This table lists the volume per atom, density and formation energy of 9 crystals that contain tin. All values were calculated with PBE in VASP 6.6.1.

| crystal | volume per atom (Å³) | density (g/cm³) | formation energy (eV/atom) |
|---|---|---|---|
| Hf2Ge3SnN8 (Pm) | 14.84 | 6.44 | -0.378 |
| MgSnN2 (P-4m2) | 14.26 | 4.98 | -0.335 |
| TiSnO4 (P-4m2) | 11.01 | 5.80 | -2.202 |
| Si4Ge3Sn (P-43m) | 23.36 | 3.99 | 0.085 |
| SrCaSn2O6 (I-42m) | 13.38 | 5.72 | -2.197 |
| SiGeSn4As8 (Pm) | 29.64 | 4.70 | 0.154 |
| SiGe2Sn (P3m1) | 25.83 | 4.69 | 0.089 |
| SnPbO3 (P4/mbm) | 14.01 | 8.86 | -1.376 |
| Ti6Sn2B (P-62m) | 17.00 | 5.81 | -0.423 |

Crystals with a higher formation energy tend to have a lower density. Hf2Ge3SnN8 and SrCaSn2O6 break the pattern. Hf2Ge3SnN8 has the higher formation energy, at -0.378 eV/atom against -2.197 eV/atom. Its density, 6.44 g/cm³, is higher than the 5.72 g/cm³ of SrCaSn2O6.